Computed lattice parameter c and volume per atom of selected crystals of space group R3 that contain oxygen

Using SIESTA with RPBE, the lattice parameter c and volume per atom of 12 crystals of space group R3 that contain oxygen were calculated, and they are listed in the following table. Calculations of this kind cannot tell whether every crystal in this list can actually be made. Some are known only on paper.

| crystal | c (Å) | volume per atom (Å³) |
|---|---|---|
| TaNbAg2O6 | 14.03 | 12.96 |
| Al3InO6 | 13.49 | 9.93 |
| TaNbCu2O6 | 14.30 | 11.63 |
| LaYSc2O6 | 15.18 | 15.14 |
| KNaNb2O6 | 14.18 | 13.45 |
| YSc2AlO6 | 14.37 | 12.00 |
| HfTiNi2O6 | 14.04 | 11.17 |
| Sc2AlInO6 | 14.26 | 11.71 |
| YScO3 | 15.00 | 14.20 |
| Sc3InO6 | 14.60 | 12.60 |
| Sc2AlGaO6 | 13.77 | 10.80 |
| Sc3AlO6 | 14.04 | 11.27 |

The largest volume per atom belongs to LaYSc2O6, at 15.14 Å³, while Al3InO6 has the smallest, at 9.93 Å³. As a tendency, the volume per atom increases with the lattice parameter c, so crystals with a larger lattice parameter c mostly show a larger volume per atom. Compared with TaNbAg2O6, TaNbCu2O6 has a larger lattice parameter c (14.30 Å against 14.03 Å) but a smaller volume per atom (11.63 Å³ against 12.96 Å³), which runs against the trend. YSc2AlO6 and KNaNb2O6 form another exception: YSc2AlO6 has the larger lattice parameter c (14.37 Å against 14.18 Å), but its volume per atom of 12.00 Å³ is smaller than the 13.45 Å³ of KNaNb2O6. For the 3 crystals that contain yttrium, the mean volume per atom comes to 13.78 Å³. The remaining crystals have a mean of 11.72 Å³.